# Maximum zone-centre phonon frequency without LO shift, minimum optical phonon frequency and mean nearest-neighbour distance for a set of crystals that contain phosphorus

The table lists the maximum zone-centre phonon frequency without LO shift, minimum optical phonon frequency and mean nearest-neighbour distance of 13 crystals that contain phosphorus, calculated with PBEsol in the unnamed plane-wave code.

| crystal | structure | max. phonon at Γ, no LO shift (cm⁻¹) | min. optical phonon at Γ (cm⁻¹) | mean nearest-neighbour distance (Å) |
|---|---|---|---|---|
| TaSiP | P4/nmm | 474.1 | 96 | 2.54 |
| TaNbP2 | Pc | 413.9 | 137 | 2.51 |
| AlIn3P4 | Cm | 394.0 | 52 | 2.45 |
| SiPbP2 | I-42d | 491.8 | 48 | 2.42 |
| Al3In2P5 | Imm2 | 437.8 | 61 | 2.39 |
| AlGa2In2P5 | R3m | 436.9 | 42 | 2.39 |
| AlGa2P3 | P3m1 | 462.1 | 51 | 2.36 |
| Na2CuPS4 | I-4 | 508.1 | 55 | 2.30 |
| In2PN | Pmn2_1 | 499.7 | 45 | 2.26 |
| Al5BP6 | Cm | 613.3 | 109 | 2.20 |
| NaMgPO3 | Cmcm | 768.1 | -810 | 1.87 |
| CsP4F13 | I-4 | 815.4 | 31 | 1.74 |
| Mn3PO7 | R3m | 1017.2 | -64 | 1.71 |

In most pairs of crystals, the one with the higher maximum zone-centre phonon frequency without LO shift has the smaller mean nearest-neighbour distance. TaSiP goes against this: its maximum zone-centre phonon frequency without LO shift is higher than that of AlGa2In2P5 (474.1 cm⁻¹ against 436.9 cm⁻¹), yet its mean nearest-neighbour distance is larger (2.54 Å against 2.39 Å).

SiPbP2 and AlGa2P3 likewise run against the trend, since the maximum zone-centre phonon frequency without LO shift of SiPbP2 is higher, 491.8 cm⁻¹ compared with 462.1 cm⁻¹, while its mean nearest-neighbour distance is larger, 2.42 Å compared with 2.36 Å. The largest mean nearest-neighbour distance belongs to TaSiP (2.54 Å), the smallest to Mn3PO7 (1.71 Å). Imaginary phonon frequencies appear in the table with a negative sign. Where they occur, the structure is not stable in this form.